The following data cover 10 crystals that contain ruthenium. Their volume per atom, density and formation energy were calculated with PBEsol, using VASP. The mean atomic mass is not a calculated result but follows from the formula.

| crystal | structure | volume per atom (Å³) | mean atomic mass (u) | density (g/cm³) | formation energy (eV/atom) |
|---|---|---|---|---|---|
| TaCo2Ru2W | Imm2 | 13.39 | 114.13 | 14.15 | 0.003 |
| RhRu4 | R-3m | 13.40 | 101.44 | 12.57 | 0.084 |
| Hf2CoRu3Si4 | C222 | 14.63 | 83.15 | 9.44 | −0.761 |
| Ru4Ge3C | R3 | 13.37 | 79.27 | 9.85 | 0.021 |
| Al2Ni2CuRu | P-4m2 | 14.72 | 55.99 | 6.32 | 0.022 |
| Nb3Ru3CN5 | P4mm | 10.10 | 55.33 | 9.09 | −0.325 |
| ZrRuN2 | C2/m | 10.38 | 55.08 | 8.81 | −0.939 |
| Ru3O4 | Fd-3m | 11.11 | 52.46 | 7.84 | −0.461 |
| IrRuMo2O8 | P2/m | 10.77 | 51.10 | 7.88 | −1.507 |
| CoNiRu2Si8 | R3m | 13.72 | 45.37 | 5.49 | −0.440 |

There is a general tendency for a higher mean atomic mass to be accompanied by a higher density. One departure from the tendency involves Al2Ni2CuRu and ZrRuN2. Although Al2Ni2CuRu has the higher mean atomic mass of the two, at 55.99 u against 55.08 u, its density of 6.32 g/cm³ is lower than the 8.81 g/cm³ of ZrRuN2. The lower density of Al2Ni2CuRu compared with ZrRuN2, despite its heavier atoms, comes from its larger volume per atom, 14.72 Å³ as opposed to 10.38 Å³. Density is mean atomic mass over volume per atom. The density ranges from 5.49 g/cm³ for CoNiRu2Si8 to 14.15 g/cm³ for TaCo2Ru2W.

These results say nothing about whether each crystal can be synthesised, and some of the structures exist only in theory.